**Crystals of space group P2 that contain oxygen, calculated band gaps**

We ran r2SCAN0 calculations in VASP 6.6.1 for 8 crystals of space group P2 that contain oxygen. The table shows the resulting band gaps. Structure relaxation was done separately, with PBEsol. Mean atomic masses were not calculated. They were taken from the formulas.

| crystal | band gap (eV) | mean atomic mass (u) |
|---|---|---|
| LuScTa2O8 | 6.9 | 59.15 |
| LuTa2AlO8 | 6.4 | 57.65 |
| HfSiO4 | 7.5 | 45.10 |
| ZrHfSiO6 | 7.2 | 43.75 |
| HfTi2SnO8 | 5.9 | 43.41 |
| ZrHfTi2O8 | 5.5 | 41.12 |
| Hf2TiSi3O12 | 7.3 | 37.84 |
| ZrSiO4 | 7.4 | 30.55 |

The largest band gap in the table belongs to HfSiO4, at 7.5 eV. The smallest belongs to ZrHfTi2O8, at 5.5 eV. We see no clear pattern between band gap and mean atomic mass in this set. The 4 crystals that contain silicon have a mean band gap of 7.3 eV. The others average 6.2 eV.